Densities of states near the Fermi level computed for crystals of two elements

For 9 crystals of two elements, the table reports densities of states near the Fermi level as obtained from calculations with PBE. These calculations were carried out in ABINIT. The crystal structures were relaxed beforehand with r2SCAN. The column of mean atomic masses is derived from the formulas, not from the calculations.

| crystal | structure | mean atomic mass (u) | DOS within 0.2 eV of the Fermi level (states/eV per atom) |
|---|---|---|---|
| AlNi | CsCl type | 43 | 0.41 |
| NbRh | Pmma | 98 | 1.02 |
| YB6 | Pm-3m | 22 | 0.12 |
| SiC | NiAs type | 20 | 0.10 |
| TiC | rock salt | 30 | 0.15 |
| Si3Sn | Pmma | 51 | 0.12 |
| ReB2 | Pmmn | 69 | 0.29 |
| OsB2 | Pmmn | 71 | 0.20 |
| PbP | P4/mmm | 119 | 0.56 |

The density of states near the Fermi level ranges from 0.10 states/eV per atom for SiC to 1.02 states/eV per atom for NbRh. In most cases, a higher mean atomic mass goes with a higher density of states near the Fermi level. A counterexample is found in OsB2 and AlNi. With 71 u against 43 u, OsB2 has the higher mean atomic mass. With 0.20 states/eV per atom against 0.41 states/eV per atom, its density of states near the Fermi level is still lower than that of AlNi.